Calculated work function and density of states near the Fermi level for films that contain hafnium

This memo covers 12 films that contain hafnium. For each one the table gives work function and density of states near the Fermi level, as calculated with PW91 in SIESTA 5.4.2. Structural relaxation was done separately and earlier, with PBEsol.

| crystal | crystal structure | film | work function (eV) | DOS within 0.2 eV of the Fermi level (states/eV per atom) |
|---|---|---|---|---|
| HfCo2Si2(100) | I4/mmm | 5.5 Å | 4.3 | 1.02 |
| Sr2HfRuO6(100) | I4/m | 11.2 Å | 4.0 | 0.21 |
| HfTi2(11-20) | P-6m2 | 11.6 Å | 3.8 | 1.43 |
| ZrHfSi2(100) | Pmn2_1 | 7.5 Å | 3.4 | 0.44 |
| HfMoN2(11-20) | P-6m2 | 5.4 Å | 3.2 | 0.24 |
| HfN(10-10) | NiAs type | 10.8 Å | 3.1 | 0.36 |
| HfTiSi2(110) | Pmc2_1 | 9.0 Å | 3.1 | 0.72 |
| HfTaO4(101) | P4/mmm | 5.8 Å | 3.0 | 0.69 |
| HfWC(11-20) | P3m1 | 6.2 Å | 3.0 | 0.59 |
| ZrHfC2(11-20) | P-6m2 | 10.0 Å | 2.9 | 0.40 |
| ZrHfNbN3(110) | I4mm | 8.9 Å | 2.3 | 0.35 |
| ZrHf2Ti2N5(110) | I4/mmm | 4.4 Å | 2.0 | 0.49 |

Knowing the work function of a crystal here tells you little about its density of states near the Fermi level.